The table lists the lattice parameter b, lattice parameter c and volume per atom of 6 crystals of space group Pbcn that contain oxygen, as calculated with CHGNet 0.3.0+D3(BJ) in the chgnet package.

```
crystal,b (Å),c (Å),volume per atom (Å³)
SiO2,5.05,4.50,7.71
GeO2,5.37,4.82,9.37
TiO2,5.53,4.90,10.33
SnO2,5.77,5.30,12.16
In2O3,5.56,5.65,12.57
CO2,6.22,6.16,15.89
```

If the crystals are arranged by their lattice parameter c, they are at the same time arranged by their volume per atom, with no exception. The volume per atom ranges from 7.71 Å³ for SiO2 to 15.89 Å³ for CO2.